**Crystals that contain oxygen: band gaps**

Calculated values (LAK, VASP 6.6.1) of the band gaps are listed for 16 crystals that contain oxygen. The crystal structures were relaxed beforehand with PBE. The column of mean atomic mass is derived from the formula alone.

```
crystal    structure  mean atomic mass (u)  band gap (eV)
Sn2Bi2O7       Fd-3m                 69.76          3.330
ZrHf3O8         Amm2                 62.89          5.054
Al2TlCuO4      P-6m2                 48.24          0.000
TiIrO4          Cmmm                 50.68          0.000
SrO        rock salt                 51.81          3.836
MgSiO3          Ibam                 20.08          4.611
BaTi2PbO6       Pmm2                 53.63          2.696
ZrO2        P4_2/nmc                 41.07          4.719
MgO            Pm-3n                 20.15          3.217
YNbO4           C2/c                 40.97          4.209
Ta2MnFeO8         Cm                 50.06          0.000
HfTi3O8         Pmmm                 37.51          2.297
PbTiO3           R3m                 60.61          2.914
Zr2GeO6         C222                 39.01          4.582
CoAgO2        P6_3mc                 49.70          0.803
CaCuTeO         Pmmm                 61.81          0.000
```

PbTiO3 and CaCuTeO have nearly the same mean atomic mass (60.61 u and 61.81 u) but clearly different band gaps: 2.914 eV and 0.000 eV. There is no clear relation between the mean atomic mass and the band gap of these crystals.